### A comparison of substitution energy and gap between filled and empty levels among germanium-doped crystals that contain oxygen

For each of 17 germanium-doped crystals that contain oxygen, we calculated the substitution energy and gap between filled and empty levels with PBEsol, using Quantum ESPRESSO.

| crystal | crystal structure | defect | substitution energy (eV) | gap between filled and empty levels (eV) |
|---|---|---|---|---|
| Al2SiO5 | Pnnm | Ge-doped, cell of 32 atoms | 5.59 | 0.000 |
| LaAlO3 | R-3c | Ge-doped, cell of 40 atoms | 6.05 | 0.000 |
| AlCuSi2O6 | C2/c | Ge-doped, cell of 40 atoms | 5.57 | 0.549 |
| MgZnAl4O8 | F-43m | Ge-doped, cell of 28 atoms | 5.65 | 0.000 |
| ScAlO3 | R3c | Ge-doped, cell of 40 atoms | 5.78 | 0.168 |
| GaInO3 | R3c | Ge-doped, cell of 40 atoms | 1.47 | 0.000 |
| TiO2 | P4_2/mnm | Ge-doped, cell of 24 atoms | 4.40 | 1.780 |
| LiAlO2 | R-3m | Ge-doped, +1% biaxial strain in the (0001) plane, cell of 52 atoms | 6.03 | 0.276 |
| SiO2 | P3_221 | Ge-doped, cell of 27 atoms | 3.72 | 5.220 |
| GaHO2 | Pmn2_1 | Ge-doped, cell of 32 atoms | 2.44 | 0.000 |
| K2Sn2O3 | I2_13 | Ge-doped, cell of 28 atoms | -0.12 | 1.020 |
| AlGa2InO6 | R3 | Ge-doped, cell of 40 atoms | 2.07 | 0.000 |
| Si3SnO8 | C2 | Ge-doped, cell of 24 atoms | 3.73 | 3.476 |
| AlIn3O6 | R3 | Ge-doped, cell of 40 atoms | 1.32 | 0.000 |
| ZnO | zinc blende | Ge-doped, cell of 32 atoms | 1.28 | 0.113 |
| Hg6Si2O7 | C2/m | Ge-doped, cell of 30 atoms | 3.54 | 1.350 |
| Li2SiO3 | Cmc2_1 | Ge-doped, cell of 36 atoms | 3.52 | 4.704 |

Ge-doped LaAlO3 has the highest substitution energy in the set, at 6.05 eV, while the lowest substitution energy belongs to Ge-doped K2Sn2O3, at -0.12 eV. No clear relation between substitution energy and gap between filled and empty levels shows up in this table. Although the substitution energy of Ge-doped Hg6Si2O7 (3.54 eV) is close to that of Ge-doped Li2SiO3 (3.52 eV), their gap between filled and empty levels differs clearly, at 1.350 eV and 4.704 eV.

Here the defects carry no charge, and the energies refer to atoms taken from or given to the pure elements.